## Calculated minimum optical phonon frequency, mean nearest-neighbour distance and maximum zone-centre phonon frequency without LO shift of crystals of space group P-42m

For 8 crystals of space group P-42m, the minimum optical phonon frequency, mean nearest-neighbour distance and maximum zone-centre phonon frequency without LO shift were calculated with PBEsol in VASP. The results are given in the following table.

| crystal | min. optical phonon at Γ (cm⁻¹) | mean nearest-neighbour distance (Å) | max. phonon at Γ, no LO shift (cm⁻¹) |
|---|---|---|---|
| Mg3Cd3Sb4 | −41.20 | 2.8694 | 258.1 |
| In4SbAsP2 | 45.20 | 2.6115 | 291.4 |
| Mg4Te2SeS | 56.01 | 2.5732 | 306.8 |
| Ga4SbAsP2 | 69.93 | 2.4247 | 330.6 |
| Al4SbAsP2 | 81.73 | 2.4383 | 394.8 |
| Si5Sn2Pb | 51.11 | 2.4781 | 421.2 |
| Y2ScGaN4 | 123.20 | 2.0864 | 595.0 |
| ScAl2GaN4 | 206.69 | 1.9377 | 699.1 |

Of the crystals in the table, ScAl2GaN4 has the highest minimum optical phonon frequency, at 206.69 cm⁻¹, and Mg3Cd3Sb4 has the lowest, at −41.20 cm⁻¹. In general, crystals with a larger mean nearest-neighbour distance have a lower minimum optical phonon frequency, although the relation is not strict. One exception is Mg4Te2SeS, compared with Si5Sn2Pb. Although the mean nearest-neighbour distance of Mg4Te2SeS is larger (2.5732 Å against 2.4781 Å), its minimum optical phonon frequency (56.01 cm⁻¹) is higher than that of Si5Sn2Pb (51.11 cm⁻¹). Going down the group for the one changing element, the minimum optical phonon frequency decreases consistently: Al4SbAsP2 81.73 cm⁻¹, Ga4SbAsP2 69.93 cm⁻¹, In4SbAsP2 45.20 cm⁻¹.

The phonon frequencies below follow the usual convention, in which an imaginary frequency is reported as a negative value. Where one appears, the structure is not stable in the form considered.